The table lists the formation energy, volume per atom and Poisson's ratio of 8 crystals of space group Fm-3m. All values were calculated with HSE06 in VASP.

<table>
<tr><th>crystal</th><th>formation energy (eV/atom)</th><th>volume per atom (Å³)</th><th>Poisson's ratio</th></tr>
<tr><td>Sr2NbAlO6</td><td>-3.1542</td><td>11.7</td><td>0.241</td></tr>
<tr><td>Ba2ZrTiO6</td><td>-3.3794</td><td>13.6</td><td>0.242</td></tr>
<tr><td>Sr2TiSnO6</td><td>-2.8038</td><td>12.6</td><td>0.250</td></tr>
<tr><td>Ca2NbAlO6</td><td>-3.1095</td><td>11.2</td><td>0.254</td></tr>
<tr><td>Ba2TiPbO6</td><td>-2.5052</td><td>14.0</td><td>0.255</td></tr>
<tr><td>Sr2LuFeO6</td><td>-2.4739</td><td>12.7</td><td>0.278</td></tr>
<tr><td>NbAlPb2O6</td><td>-2.2175</td><td>12.0</td><td>0.279</td></tr>
<tr><td>Sr2YFeO6</td><td>-2.4811</td><td>12.9</td><td>0.295</td></tr>
</table>

The Poisson's ratio and the formation energy tend to rise together. A crystal with a higher Poisson's ratio usually has a higher formation energy too. Ba2ZrTiO6 does not fit the trend when compared with Sr2NbAlO6. It has the higher Poisson's ratio of the two (0.242 and 0.241). However, its formation energy is lower (-3.3794 eV/atom and -3.1542 eV/atom).